This table collects the calculated mean nearest-neighbour distance, longitudinal speed of sound, Young's modulus and Poisson's ratio of 6 crystals of space group Amm2. VASP serves for all calculations, which use PBEsol.

```
crystal       mean nearest-neighbour distance (Å)  longitudinal speed of sound (km/s)  Young's modulus (GPa)  Poisson's ratio
TiTaAl4                                    2.7078                                 6.4                  211.5           0.2286
CaZr2PbO6                                  2.1163                                 5.6                  153.8           0.2896
Ga2In2AsP3                                 2.4298                                 5.1                   97.6           0.2712
Zn4Te2SeS                                  2.4417                                 4.2                   70.1           0.3027
AlGa2InSb4                                 2.6739                                 4.0                   67.4           0.2708
Mg4GaInAg2S8                               2.3993                                 5.0                   49.3           0.3668
```

Of all entries, TiTaAl4 shows the largest mean nearest-neighbour distance, at 2.7078 Å, while CaZr2PbO6 shows the smallest mean nearest-neighbour distance, at 2.1163 Å. A larger mean nearest-neighbour distance mostly goes with a lower Poisson's ratio in this set. Compared with CaZr2PbO6, Zn4Te2SeS has a larger mean nearest-neighbour distance (2.4417 Å against 2.1163 Å), yet a higher Poisson's ratio (0.3027 against 0.2896), contrary to the trend.